Listed here are 8 crystals that contain carbon with their minimum optical phonon frequency and maximum zone-centre phonon frequency without LO shift, calculated at the PET-OMat-S level using UPET.

```
crystal            min. optical phonon at Γ (cm⁻¹)  max. phonon at Γ, no LO shift (cm⁻¹)
Ti7C2N5 (C2/m)                                 180                                 650.9
Mo2SiC (R-3m)                                   87                                 612.2
Hf3SnC2 (P-3m1)                               -152                                1107.8
Ti2TaC2N (P-3m1)                               137                                 647.9
Hf2Si2Ge3C (Amm2)                              -71                                 754.6
ZrC (P6_3mc)                                   103                                 541.1
NbBC2 (P6_3mc)                                -128                                 808.0
SrV2C2 (P4mm)                                   67                                 692.8
```

As a tendency, the maximum zone-centre phonon frequency without LO shift and the minimum optical phonon frequency run in opposite directions: the crystals whose maximum zone-centre phonon frequency without LO shift is higher mostly have a minimum optical phonon frequency that is lower. Compared with Mo2SiC, Ti7C2N5 has a higher maximum zone-centre phonon frequency without LO shift, 650.9 cm⁻¹ against 612.2 cm⁻¹. Its minimum optical phonon frequency, however, is higher: 180 cm⁻¹ for Ti7C2N5 and 87 cm⁻¹ for Mo2SiC. In the table below, a negative phonon frequency stands for an imaginary frequency. I take any such value to mean that the structure is not stable in this form.